This table collects 10 point defects in crystals that contain silicon together with their maximum gap near the Fermi level and change in volume per atom. The values come from calculations with PBEsol, run in VASP 6.6.1.

| crystal | crystal structure | defect | max. gap near the Fermi level (eV) | change in volume (%) |
|---|---|---|---|---|
| Ti2Pt2SiGe | P-4m2 | 25% Ta, −0.75% biaxial strain in the (001) plane | 0.925 | 1.236 |
| Si3Ge4Sn | Pmm2 | Al-doped, cell of 32 atoms | 0.226 | 0.609 |
| SiO2 | C2/c | H-doped, cell of 24 atoms | 3.314 | 2.412 |
| BeSiN2 | I-42d | S-doped, cell of 32 atoms | 2.454 | 4.159 |
| Si5Ge | C2/m | Sb-doped, cell of 24 atoms | 0.325 | 1.492 |
| Si | P6_3/mmc | 2.78% Ga | 0.221 | 0.247 |
| SiC | Cm | Ga-doped, cell of 24 atoms | 0.403 | 1.036 |
| Si3Sn3N8 | C2 | Al-doped, cell of 28 atoms | 1.253 | 0.941 |
| SiGe4SnN8 | C2/m | 6.25% C | 0.968 | 0.896 |
| Si7Ge | Pmm2 | Ga-doped, cell of 32 atoms | 0.309 | 0.043 |

Crystals with a larger change in volume per atom mostly have a larger maximum gap near the Fermi level as well. The trend is not followed by Sb-doped Si5Ge and Al-doped Si3Sn3N8. The change in volume per atom of Sb-doped Si5Ge is larger (1.492 %, against 0.941 % for Al-doped Si3Sn3N8), while the maximum gap near the Fermi level of Sb-doped Si5Ge, at 0.325 eV, is smaller than the 1.253 eV of Al-doped Si3Sn3N8. Likewise, Ga-doped SiC has a larger change in volume per atom than SiGe4SnN8 with 6.25% C (1.036 % and 0.896 %), and still its maximum gap near the Fermi level (0.403 eV) is smaller than that of SiGe4SnN8 with 6.25% C (0.968 eV). Of all the crystals in the table, S-doped BeSiN2 has the largest change in volume per atom, 4.159 %, and Ga-doped Si7Ge has the smallest, 0.043 %.